### Computed elastic constant C12, elastic constant C33, elastic constant C11 and density of states near the Fermi level for a set of crystals of three elements

Using VASP, we computed the elastic constant C12, elastic constant C33, elastic constant C11 and density of states near the Fermi level of 12 crystals of three elements at the PBEsol level. The results are listed in the table.

```
crystal   structure  C12 (GPa)  C33 (GPa)  C11 (GPa)  DOS within 0.2 eV of the Fermi level (states/eV per atom)
AlCuTe2        R-3m       23.0        191       64.8                                                        0.5
CuAgSn       I4/mmm       53.7        164      121.8                                                        0.3
ZnNiSn2       P-3m1       71.4        162      137.1                                                        0.4
AlCo2Ir      P4/mmm       85.7        269      466.3                                                        1.2
ZrNbC           R3m      115.7        276      303.3                                                        0.7
TaSiAs       P4/nmm      119.1        356      296.7                                                        0.2
ZrHfGe2      P4/mmm      141.6        297      190.2                                                        0.2
Hf2TiN3       P-3m1      146.6        472      511.1                                                        0.3
TiAl2Ru3      P-3m1      149.9        391      380.6                                                        0.6
Ti2CuW       P4/mmm      153.3        223      241.1                                                        1.0
NbVMo2       P4/mmm      213.9        401      343.7                                                        0.7
NbWC2        P4/mmm      312.3        783      599.0                                                        0.4
```

Among the crystals considered, NbWC2 has the highest elastic constant C12 (312.3 GPa), whereas AlCuTe2 has the lowest elastic constant C12 (23.0 GPa). In general, the elastic constant C12 increases with the elastic constant C33, so that a higher elastic constant C33 mostly goes along with a higher elastic constant C12. Comparing TaSiAs and Ti2CuW shows a deviation from this behaviour, since TaSiAs combines a higher elastic constant C33 (356 GPa against 223 GPa) with an elastic constant C12 that is lower (119.1 GPa against 153.3 GPa). Averaged over the 3 crystals that contain niobium, the elastic constant C12 is 214.0 GPa, against 104.9 GPa for the others.